Crystals that contain vanadium compared by formation energies

This table gives the formation energies of 10 crystals that contain vanadium. The figures were calculated, using PBEsol within SIESTA. The mean atomic mass is simply read off from the formula of each crystal, not obtained from the calculations.

| crystal | mean atomic mass (u) | formation energy (eV/atom) |
|---|---|---|
| Ca2VSnO6 (P4/mmm) | 35 | −2.49 |
| NbVN2 (P-6) | 43 | −1.52 |
| V4AsPC2 (P-3m1) | 42 | −0.72 |
| VAuSeO (Pmm2) | 86 | −0.65 |
| Zr6VTe2 (P-62m) | 95 | −0.47 |
| VAgS3 (R3c) | 51 | −0.46 |
| VNiPt (Imm2) | 102 | −0.45 |
| V3Co2RuSi3 (Imm2) | 51 | −0.24 |
| V3WC4 (P-3m1) | 48 | −0.18 |
| TaV (Cmmm) | 116 | 0.08 |

As a general trend, a crystal with a higher formation energy tends to have a higher mean atomic mass too. Compare V3WC4 with Zr6VTe2. The formation energy is −0.18 eV/atom for V3WC4 and −0.47 eV/atom for Zr6VTe2, so V3WC4 has the higher formation energy, but its mean atomic mass is lower: 48 u against 95 u.